# Calculated elastic constant C12, elastic constant C11 and mean nearest-neighbour distance for crystals of the CsCl type

Calculations with PBE in SIESTA give the elastic constant C12, elastic constant C11 and mean nearest-neighbour distance of the 11 crystals of the CsCl type shown in the table.

| crystal | C12 (GPa) | C11 (GPa) | mean nearest-neighbour distance (Å) |
|---|---|---|---|
| AlNi | 144 | 218.1 | 2.5087 |
| TiRu | 116 | 422.2 | 2.6737 |
| LiAu | 63 | 82.9 | 2.6942 |
| TiZn | 115 | 122.5 | 2.7163 |
| ZrRu | 113 | 342.0 | 2.8358 |
| MgAg | 56 | 82.7 | 2.8930 |
| CdAg | 91 | 112.1 | 2.9049 |
| MgSc | 42 | 63.7 | 3.1138 |
| CsF | 7 | 84.8 | 3.1378 |
| LaAg | 53 | 67.0 | 3.2902 |
| CsBr | 10 | 33.5 | 3.7216 |

The mean nearest-neighbour distance is largest for CsBr and smallest for AlNi, at 3.7216 Å and 2.5087 Å respectively. A higher elastic constant C12 mostly goes with a smaller mean nearest-neighbour distance in this table. The trend does not hold for every pair. ZrRu has the higher elastic constant C12 (113 GPa against 63 GPa), yet its mean nearest-neighbour distance is larger than that of LiAu (2.8358 Å against 2.6942 Å).